## The effective hole mass and band gap of crystals of space group Immm from calculation

Below are the effective hole mass and band gap of 8 crystals of space group Immm. They were calculated, not measured. The method was LDA, and the program was SIESTA 5.4.2. With LDA, calculated band gaps tend to fall short of measured ones.

\begin{tabular}{lrr}
\hline
crystal & hole mass (mₑ) & band gap (eV) \\
\hline
Sc3Al2N5 & 0.4 & 0.4 \\
Sc4InN5 & 0.4 & 0.4 \\
Mg5Se4S & 0.6 & 1.8 \\
SiGe3O8 & 1.2 & 2.1 \\
Ge3SnO8 & 1.3 & 0.9 \\
TiGe3O8 & 1.4 & 1.5 \\
Mg4CdO5 & 1.7 & 2.4 \\
Sc2TaNbO8 & 1.9 & 2.1 \\
\hline
\end{tabular}

The 5 crystals that contain oxygen have a mean band gap of 1.8 eV. The others have a mean of 0.9 eV. The table shows a tendency. A larger band gap usually comes with a larger effective hole mass. An exception appears with Mg5Se4S and Ge3SnO8. With 1.8 eV, Mg5Se4S has the larger band gap, while Ge3SnO8 has 0.9 eV. The effective hole mass of Mg5Se4S, 0.6 mₑ, is smaller than the 1.3 mₑ of Ge3SnO8. A further exception involves SiGe3O8 and TiGe3O8. The band gap is 2.1 eV for SiGe3O8 and 1.5 eV for TiGe3O8. So SiGe3O8 has the larger band gap. Its effective hole mass of 1.2 mₑ is nevertheless smaller than the 1.4 mₑ of TiGe3O8.